# Poisson's ratio and transverse speed of sound of crystals of space group P2/m

The table lists the Poisson's ratio and transverse speed of sound of 18 crystals of space group P2/m. We calculate all values with SevenNet-0 in SevenNet 0.13.0.

| crystal | Poisson's ratio | transverse speed of sound (km/s) |
|---|---|---|
| Cu3Ag3Au2Sn4 | 0.435 | 0.92 |
| In6CoCu2Au3 | 0.413 | 1.23 |
| Al2WMo3 | 0.452 | 1.46 |
| NbW3 | 0.431 | 1.59 |
| Sn4TeSeS2 | 0.315 | 1.81 |
| Cu5Pt3 | 0.356 | 2.05 |
| Ge6SeS5 | 0.291 | 2.12 |
| FeCo3Ni4 | 0.347 | 2.56 |
| FeNi2Cu | 0.347 | 2.61 |
| HfTiTa2N4 | 0.371 | 2.62 |
| Mg3HgO4 | 0.358 | 2.70 |
| HfTiTaNbN4 | 0.363 | 2.80 |
| ZrHf3O8 | 0.297 | 3.33 |
| BaSrHfSnO6 | 0.261 | 3.45 |
| MgCdB4C4 | 0.351 | 3.67 |
| Mg3CdO4 | 0.299 | 3.76 |
| Mg3ZnO4 | 0.265 | 4.38 |
| Si2GeSnO8 | 0.268 | 4.98 |

Crystals with a higher transverse speed of sound tend to have a lower Poisson's ratio. The trend breaks for HfTiTaNbN4 and Sn4TeSeS2. Although the transverse speed of sound of HfTiTaNbN4 is higher (2.80 km/s, compared with 1.81 km/s for Sn4TeSeS2), the Poisson's ratio of HfTiTaNbN4 is higher (0.363, compared with 0.315). The 6 crystals that contain oxygen have a mean transverse speed of sound of 3.77 km/s, while the others average 2.12 km/s.